**Minimum direct gaps across crystals that contain cadmium**

The numbers below are calculated, not measured. They give minimum direct gaps for 13 crystals that contain cadmium, from PBE+D3(BJ) runs in CP2K. Before these runs, the structures were relaxed with a different method, PBE. The mean atomic mass only depends on the formula. It isn't one of the calculated values.

\begin{tabular}{lrr}
\hline
crystal & mean atomic mass (u) & minimum direct gap (eV) \\
\hline
Zn4CdO5 (R3m) & 45.39 & 0.2 \\
Cd2SnO4 (Pbam) & 58.22 & 0.3 \\
MgCd2O3 (Cmc2\_1) & 49.52 & 0.6 \\
GaInCdO4 (R3m) & 51.56 & 0.6 \\
Cd3SeS2 (P3m1) & 80.05 & 0.6 \\
ZnCdSe2 (P3m1) & 83.93 & 0.6 \\
ZnCdTeSe (P3m1) & 96.09 & 0.6 \\
MgCd4Se5 (R3m) & 86.88 & 0.7 \\
In2CdSe4 (I-42m) & 93.99 & 0.7 \\
Li2ZnCdP2 (P-4m2) & 42.27 & 0.9 \\
MgZn2CdTe4 (Cm) & 97.23 & 1.1 \\
K6CdTe4 (P6\_3mc) & 77.95 & 1.6 \\
Al2CdGeO6 (R3) & 33.50 & 2.6 \\
\hline
\end{tabular}

The largest minimum direct gap in the table belongs to Al2CdGeO6 (2.6 eV). The smallest belongs to Zn4CdO5 (0.2 eV). I see no clear link between mean atomic mass and minimum direct gap in this table.